# Band gaps for crystals of two elements

For this exercise, 11 crystals of two elements were calculated with HSE06 in VASP, and the table gives their band gaps. The structures were not relaxed with the same method: that step was done earlier with PBE+D3(BJ). Keep in mind that the mean atomic mass needs no calculation of this kind, since the formula alone fixes it.

| crystal | structure | mean atomic mass (u) | band gap (eV) |
|---|---|---|---|
| BiI | CsCl type | 167.94 | 0.0 |
| InS | NiAs type | 73.44 | 0.0 |
| ZnSe2 | CdI2 type | 74.44 | 0.0 |
| GeO2 | P4_2/nmc | 34.88 | 3.9 |
| AsCl5 | P2_1/c | 42.03 | 2.8 |
| CdBr2 | R-3m | 90.74 | 4.0 |
| As2Se3 | P2_1/c | 77.35 | 1.5 |
| YI3 | P-31m | 117.40 | 3.6 |
| SbI3 | R-3 | 125.62 | 2.6 |
| CuI | wurtzite | 95.22 | 2.7 |
| ZnSe | rock salt | 72.18 | 0.0 |

For this set, the mean atomic mass and the band gap appear to be unrelated. If we separate the 3 crystals that contain selenium from the rest, the mean band gap is 0.5 eV for the first group and 2.5 eV for the second.